Calculated distance to the site's neighbours, change in volume per atom, substitution energy and maximum gap near the Fermi level of point defects in crystals that contain aluminium

This entry covers 10 point defects in crystals that contain aluminium. Their distance to the site's neighbours, change in volume per atom, substitution energy and maximum gap near the Fermi level were calculated with PBE, using Quantum ESPRESSO 7.5.

| crystal | crystal structure | defect | mean distance to neighbours (Å) | change in volume (%) | substitution energy (eV) | max. gap near the Fermi level (eV) |
|---|---|---|---|---|---|---|
| AlGaIn2O6 | R3 | Hg-doped, cell of 40 atoms | 2.29 | 3.6 | 8.5 | 1.1 |
| YAl3N4 | C2/m | Cd-doped, cell of 32 atoms | 2.37 | 2.6 | 4.5 | 1.9 |
| Al2GaN3 | P6_3mc | Ge-doped, cell of 48 atoms | 1.98 | 1.3 | 4.4 | 2.6 |
| AlCuTe2 | I-42d | Hg-doped, cell of 32 atoms | 2.83 | 1.1 | 1.1 | 0.9 |
| ScAl2InN4 | Pm | C-doped, cell of 32 atoms | 2.10 | 0.9 | 3.7 | 1.6 |
| Al2AsP | R3m | Ga-doped, cell of 32 atoms | 2.47 | 0.1 | 0.3 | 1.3 |
| AlInCu2O4 | P-3m1 | Si-doped, cell of 32 atoms | 1.89 | -0.2 | 3.0 | 0.5 |
| Sc5AlN6 | C2/m | O-doped, cell of 24 atoms | 2.27 | -0.5 | -2.9 | 0.4 |
| Al2CS | R3m | N-doped, −2% biaxial strain in the (0001) plane, cell of 28 atoms | 1.97 | -0.7 | -1.7 | 1.0 |
| Al2CdTe4 | I-4 | Au-doped, cell of 35 atoms | 2.77 | -0.8 | 1.4 | 1.3 |

Where the change in volume per atom is larger, the substitution energy is mostly higher too. Hg-doped AlCuTe2 and Si-doped AlInCu2O4 do not fit the tendency. The change in volume per atom is 1.1 % for Hg-doped AlCuTe2 and -0.2 % for Si-doped AlInCu2O4. The substitution energy is 1.1 eV for Hg-doped AlCuTe2 and 3.0 eV for Si-doped AlInCu2O4, so the substitution energy of Hg-doped AlCuTe2 is lower.

All defects here carry no charge. Atoms are exchanged with the pure elements in computing their energies.